### Calculated lattice parameter c, density, formation energy and volume per atom of crystals of the WC type that contain aluminium

Using GPAW with PBE, we computed lattice parameter c, density, formation energy and volume per atom for 9 crystals of the WC type that contain aluminium. The values follow.

| crystal | c (Å) | density (g/cm³) | formation energy (eV/atom) | volume per atom (Å³) |
|---|---|---|---|---|
| ZrAl | 4.92 | 4.9 | -0.24 | 20.0 |
| MgAl | 4.91 | 2.2 | 0.04 | 19.4 |
| TiAl | 4.64 | 3.7 | -0.25 | 16.7 |
| TaAl | 4.63 | 10.0 | -0.19 | 17.3 |
| AlW | 4.45 | 11.2 | 0.01 | 15.7 |
| AlAg | 4.44 | 6.6 | -0.05 | 16.9 |
| AlCu | 4.07 | 5.4 | -0.13 | 13.8 |
| AlNi | 3.83 | 5.7 | -0.47 | 12.6 |
| AlP | 3.06 | 2.8 | -0.15 | 16.9 |

The largest lattice parameter c belongs to ZrAl (4.92 Å), the smallest to AlP (3.06 Å). Where the lattice parameter c is larger, the volume per atom is usually larger too. This does not hold for AlW and AlP. Although AlW has the larger lattice parameter c (4.45 Å against 3.06 Å), its volume per atom of 15.7 Å³ is smaller than the 16.9 Å³ of AlP.